For 13 sheets that contain lead I calculated the energy above the bulk and minimum direct gap with rev-vdW-DF2, using Quantum ESPRESSO 7.5, and collected the results in the table below.

| crystal | form | energy above the bulk (J/m²) | minimum direct gap (eV) |
|---|---|---|---|
| PbO | 5 layers | 0.300 | 2.0 |
| SnPb2O3 | 2 layers | 0.339 | 1.8 |
| CdPbO2 | 2 layers | 0.356 | 2.0 |
| GePbPBr | 2 layers | 0.335 | 1.0 |
| MgPbO2 | 4 layers | 0.193 | 1.9 |
| GePbO2 | single layer | 0.331 | 2.7 |
| CdPb3O4 | 2 layers | 0.323 | 1.6 |
| V2PbO6 | single layer | 0.727 | 2.3 |
| BaSn2PbF8 | 2 layers | 0.353 | 4.0 |
| PbBr2 | single layer | 0.156 | 3.1 |
| TiPbCl6 | single layer | 0.192 | 2.0 |
| PbBrF | 2 layers | 0.373 | 2.7 |
| MgPb3O4 | 2 layers | 0.247 | 2.5 |

The energy above the bulk ranges from 0.156 J/m² for PbBr2 up to 0.727 J/m² for V2PbO6. For these crystals, knowing the minimum direct gap doesn't tell you much about the energy above the bulk.